### Results for crystals of space group P-3m1 that contain oxygen: bulk modulus, shear modulus, transverse speed of sound and elastic constant C11

Each of the 9 crystals of space group P-3m1 that contain oxygen in the table was calculated with PET-OMat-S in UPET, and the columns give the resulting bulk modulus, shear modulus, transverse speed of sound and elastic constant C11.

```
crystal     bulk modulus (GPa)  shear modulus (GPa)  transverse speed of sound (km/s)  C11 (GPa)
Mn2NiO3                  155.5                 74.9                              3.67     263.07
MgNi2O3                  173.0                100.8                              4.26     308.97
La2O3                    113.5                 36.2                              2.36     196.74
Hf2VO6                   245.4                114.5                              3.57     395.52
Lu2O3                    157.7                 46.1                              2.10     273.40
Y2O3                     141.4                 40.5                              2.73     242.29
Zn2NiO3                  173.1                 66.4                              3.17     274.56
Ba2LaAl3O9               155.6                 72.5                              3.50     265.41
LaLuAl2O6                162.8                 67.9                              3.32     213.32
```

The highest transverse speed of sound in the table belongs to MgNi2O3 (4.26 km/s), the lowest to Lu2O3 (2.10 km/s). The shear modulus generally follows the transverse speed of sound: a higher transverse speed of sound mostly comes with a higher shear modulus. Compare Mn2NiO3 and Hf2VO6: the transverse speed of sound is 3.67 km/s for Mn2NiO3 and 3.57 km/s for Hf2VO6, yet the shear modulus of Mn2NiO3, 74.9 GPa, is lower than that of Hf2VO6, 114.5 GPa. Almost the same transverse speed of sound (3.57 km/s for Hf2VO6, 3.50 km/s for Ba2LaAl3O9) goes with a clearly different shear modulus (114.5 GPa against 72.5 GPa). For the 3 crystals that contain nickel, the mean transverse speed of sound comes to 3.70 km/s. The remaining crystals average 2.93 km/s.